Calculated mean nearest-neighbour distance and band gap of sheets that contain chlorine

I calculated the mean nearest-neighbour distance and band gap of 11 sheets that contain chlorine with PBEsol, using VASP, and put the results in the table below.

| crystal | mean nearest-neighbour distance (Å) | band gap (eV) |
|---|---|---|
| Ba2ZrSnP2Cl2 | 2.758 | 0.4 |
| BaZrPCl | 2.749 | 0.5 |
| Bi2BrCl5 | 2.733 | 3.3 |
| ZrHfSb2ICl | 2.717 | 0.0 |
| LiBiCl4 | 2.631 | 2.8 |
| Hg3SiPb2Cl18 | 2.468 | 1.3 |
| Fe2SbCl | 2.453 | 0.0 |
| ScTeCl | 2.437 | 2.0 |
| Zr3ClF5 | 2.272 | 1.4 |
| Ge4Br4NCl | 2.253 | 2.0 |
| CoClO | 1.987 | 0.0 |

The band gap tells you little about the mean nearest-neighbour distance in this table. I don't see a consistent pattern. Of all the entries, Ba2ZrSnP2Cl2 comes out with the largest mean nearest-neighbour distance (2.758 Å), while the smallest mean nearest-neighbour distance belongs to CoClO (1.987 Å).